## Calculated transverse speed of sound, mean nearest-neighbour distance and shear modulus for crystals of space group C2/m that contain germanium

We calculated transverse speed of sound, mean nearest-neighbour distance and shear modulus for 7 crystals of space group C2/m that contain germanium. The runs used SevenNet-l3i5 in SevenNet 0.13.0. Results are in the table. Caveat: a calculated result does not mean the crystal can be made. Some of these crystals exist only on paper.

| crystal | transverse speed of sound (km/s) | mean nearest-neighbour distance (Å) | shear modulus (GPa) |
|---|---|---|---|
| Ge3Bi2Te3Se3 | 1.722 | 2.8954 | 19 |
| Sc2Ge3Te3Se3 | 2.148 | 2.7836 | 25 |
| Ge8Te3Se2S3 | 2.168 | 2.6916 | 25 |
| Na2ZnGeO4 | 3.442 | 2.0737 | 56 |
| Mg2Si2GeO8 | 4.403 | 1.7236 | 70 |
| NbW3Si6Ge2 | 3.154 | 2.6433 | 91 |
| Al4GeO8 | 4.921 | 1.8134 | 93 |

Crystals with a higher transverse speed of sound mostly have a smaller mean nearest-neighbour distance. Al4GeO8 and Mg2Si2GeO8 do not fit. With 4.921 km/s against 4.403 km/s, Al4GeO8 has the higher transverse speed of sound. Its mean nearest-neighbour distance, 1.8134 Å, is nonetheless larger than that of Mg2Si2GeO8, 1.7236 Å.